For 12 crystals of space group Cmm2, the minimum direct gaps were calculated with PBE in GPAW, and the table gathers the results. All geometries had first been relaxed with PBEsol, a different method from the one used here. One column stands apart: the mean atomic mass follows from the composition, not from the calculations.

```
crystal	minimum direct gap (eV)	mean atomic mass (u)
Hf2SiGeO8	2.66	49
Ba3HfTi2O9	2.51	55
Zr2SiGeO8	2.41	34
Mg5Cd3S8	2.36	45
SiGe2SnO8	1.77	35
BeCd3Se2S2	1.40	71
MgCd3Se2S2	1.29	73
Ga2AsP	1.20	61
WMoO6	1.06	47
ZnCd3Se2S2	0.97	78
Al3GaSb2As2	0.53	68
Zn2Cd3Hg3Se8	0.15	106
```

Across the table, minimum direct gaps run from 0.15 eV for Zn2Cd3Hg3Se8 to 2.66 eV for Hf2SiGeO8. A larger minimum direct gap generally goes with a lower mean atomic mass here, although individual crystals may not follow it. Hf2SiGeO8 and SiGe2SnO8 do not fit the pattern. The minimum direct gap of Hf2SiGeO8, 2.66 eV, is larger than that of SiGe2SnO8, 1.77 eV, but its mean atomic mass is higher: 49 u versus 35 u. Among the 3 crystals that contain germanium, the mean minimum direct gap is 2.28 eV, compared with 1.27 eV among the others.